The table below lists the gap between filled and empty levels and defect formation energy of 13 point defects in crystals that contain sulfur. All values were calculated with PBEsol in VASP 6.6.1.

```
crystal      crystal structure                                                                                          defect  gap between filled and empty levels (eV)  defect formation energy (eV)
BeCdSeS                   Pmm2                                                                     S vacancy, cell of 31 atoms                                      1.89                         2.588
Ga2TeS2                 I4_1md                                                                    Te vacancy, cell of 29 atoms                                      1.72                         2.036
CdHgS2                      Cm  S vacancy (next to 1 Cd and 3 Hg), −2.4% biaxial strain in the (10-10) plane, cell of 31 atoms                                      1.18                         1.313
Cd3SeS2                   P3m1                                                                    Se vacancy, cell of 23 atoms                                      1.09                         2.648
KPt2S3                    R-3m                                                               Pt interstitial, cell of 25 atoms                                      0.87                         0.946
PtS                   P4_2/mmc                       S-on-Pt antisite, −1% biaxial strain in the (001) plane, cell of 32 atoms                                      0.55                         2.261
HfSnS4                    Imma                                                             Sn-on-Hf antisite, cell of 24 atoms                                      0.43                         3.378
Be3Cd3SeS5                P3m1                                                       S vacancy (site 3 of 5), cell of 35 atoms                                      0.29                         4.626
SnSeS                     Imma                                                              Se-on-S antisite, cell of 24 atoms                                      0.23                         0.154
PbSnS2                    Amm2                                                                    Pb vacancy, cell of 23 atoms                                      0.00                         1.950
Cu2ZnSnS4                I-42m                                                                    Sn vacancy, cell of 31 atoms                                      0.00                         3.487
Zn5Be2Se3S4                R3m                                                               Zn interstitial, cell of 57 atoms                                      0.00                         3.559
Na2S              antifluorite                                                                    Na vacancy, cell of 47 atoms                                      0.00                         1.387
```

The lowest defect formation energy in this set, 0.154 eV, belongs to the Se-on-S antisite in SnSeS, and the highest defect formation energy, 4.626 eV, belongs to the S vacancy in Be3Cd3SeS5. In this table, gap between filled and empty levels and defect formation energy are not related in any clear way. The table can be split into the 3 crystals that contain beryllium and the rest. The mean defect formation energy is 3.591 eV for the first group and 1.956 eV for the second.

All defects considered here are neutral. Their energies refer to atoms exchanged with the pure elements.